Results for point defects in crystals that contain nitrogen: maximum shift of a host atom, defect formation energy and gap between filled and empty levels

The table below holds the maximum shift of a host atom, defect formation energy and gap between filled and empty levels of 7 point defects in crystals that contain nitrogen, obtained from PBEsol calculations performed in GPAW.

```
crystal    crystal structure                                             defect  max. shift of a host atom (Å)  defect formation energy (eV)  gap between filled and empty levels (eV)
SiGe5N8                  I-4                  Cu interstitial, cell of 29 atoms                            0.5                          5.70                                      0.00
Si3Ge3N8                 P-6                  Ge interstitial, cell of 29 atoms                            0.1                          4.92                                      0.16
Si2GeN4               P2_1/m                  Cu interstitial, cell of 29 atoms                            0.1                          3.79                                      0.00
Sc2AlN3                P-3m1                Al-on-Sc antisite, cell of 24 atoms                            0.1                          1.95                                      0.56
InN                rock salt                   H interstitial, cell of 33 atoms                            0.2                          0.98                                      0.00
ScAl2InN4               P2/m  Sc-on-Al antisite (site 1 of 2), cell of 32 atoms                            0.1                         -1.31                                      1.67
Ge2SiN4               P2_1/m  Si-on-Ge antisite (site 2 of 2), cell of 28 atoms                            0.1                         -2.35                                      2.77
```

Crystals with a higher defect formation energy tend to have a smaller gap between filled and empty levels. The trend does not hold for the Ge interstitial in Si3Ge3N8 and the H interstitial in InN. Although the defect formation energy of the Ge interstitial in Si3Ge3N8 is higher (4.92 eV versus 0.98 eV), its gap between filled and empty levels, 0.16 eV, is larger than that of the H interstitial in InN, 0.00 eV. Defect energies are referenced to the pure elements as reservoirs for exchanged atoms, and all defects are neutral.